The table below lists density, formation energy and mean nearest-neighbour distance for 9 crystals of space group Pmmm, all calculated with LDA in CP2K 2026.2.

| crystal | density (g/cm³) | formation energy (eV/atom) | mean nearest-neighbour distance (Å) |
|---|---|---|---|
| Cr3TlB4 | 8.869 | -0.1887 | 1.993 |
| ZnCdO2 | 7.396 | -1.0487 | 2.105 |
| MgZnCu2O4 | 6.388 | -1.4365 | 2.081 |
| Y2ScInN4 | 6.351 | -1.6311 | 2.310 |
| Sc2InN3 | 5.985 | -1.5632 | 2.232 |
| KAgBr2 | 4.729 | -1.2525 | 2.883 |
| CsKCa2Sb2 | 3.241 | -0.6142 | 3.266 |
| CsKCa2As2 | 3.108 | -0.6758 | 3.088 |
| CsKCa2P2 | 2.584 | -0.6086 | 3.027 |

In most cases a higher density goes along with a smaller mean nearest-neighbour distance. The trend breaks for CsKCa2Sb2 and CsKCa2P2. With 3.241 g/cm³ against 2.584 g/cm³, the density of CsKCa2Sb2 is higher, while its mean nearest-neighbour distance of 3.266 Å is larger than the 3.027 Å of CsKCa2P2.